Below are 10 crystals that contain titanium with their formation energy, elastic constant C33 and bulk modulus. All values are calculated: PET-MAD-S 1.6, run in UPET.

| crystal | formation energy (eV/atom) | C33 (GPa) | bulk modulus (GPa) |
|---|---|---|---|
| Ti2V2WC5 (R3m) | −0.6407 | 449.3 | 254.1 |
| TiWMoC2 (R3m) | −0.3186 | 405.4 | 243.0 |
| Ti3Nb3Al2C4 (P3m1) | −0.8304 | 299.6 | 180.0 |
| Ti3NbAl2N2 (P3m1) | −1.1898 | 279.5 | 147.7 |
| TiMoC (I-4m2) | −0.4783 | 266.8 | 193.4 |
| TiAl2Rh (P-6m2) | −0.5393 | 233.8 | 124.6 |
| TiAl2Cu (P-6m2) | −0.2041 | 219.4 | 100.2 |
| Ti4Al3 (P6_3/m) | −0.3399 | 191.4 | 98.4 |
| Ti3Zn2W (P4/mmm) | −0.1702 | 154.3 | 127.7 |
| TiTl2CdTe4 (I-42m) | −0.5843 | 50.0 | 22.7 |

Of all entries, Ti2V2WC5 has the highest elastic constant C33 (449.3 GPa) and TiTl2CdTe4 the lowest (50.0 GPa). The bulk modulus and the elastic constant C33 tend to rise together in this table. Compare Ti3Zn2W and TiAl2Cu. The bulk modulus of Ti3Zn2W is higher (127.7 GPa against 100.2 GPa), but its elastic constant C33, 154.3 GPa, is lower than that of TiAl2Cu, 219.4 GPa. 4 crystals contain carbon. Their elastic constant C33 averages 355.3 GPa, against 188.1 GPa for the remaining ones.